In the table below, 12 crystals of three elements are listed together with their formation energy and minimum optical phonon frequency, which were calculated with LDA using CP2K 2026.2.

| crystal | formation energy (eV/atom) | min. optical phonon at Γ (cm⁻¹) |
|---|---|---|
| Al2BiAs (P3m1) | -0.18 | 30 |
| AlGaS3 (R32) | -0.97 | 103 |
| MoSnS4 (P-6m2) | -0.54 | 38 |
| Pb2SeS (P3m1) | -0.40 | 16 |
| Cd4HgS5 (Imm2) | -0.59 | 28 |
| In3BSb4 (P-43m) | 0.15 | 40 |
| ScSbSe3 (R3m) | -0.98 | 59 |
| ZrSnS4 (P2/m) | -1.06 | 43 |
| AlInAs2 (P-4m2) | -0.34 | 69 |
| GeBi2Se4 (R-3m) | -0.08 | 33 |
| CdNiO4 (Imma) | -0.71 | -36 |
| Al2SbP (P-4m2) | -0.35 | 98 |

Within this table, the formation energy gives no clear indication of the minimum optical phonon frequency. The 4 crystals that contain aluminium have a mean minimum optical phonon frequency of 75 cm⁻¹, the others one of 28 cm⁻¹.

Frequencies given with a negative sign are imaginary. A structure for which such a frequency is found is not stable in this form.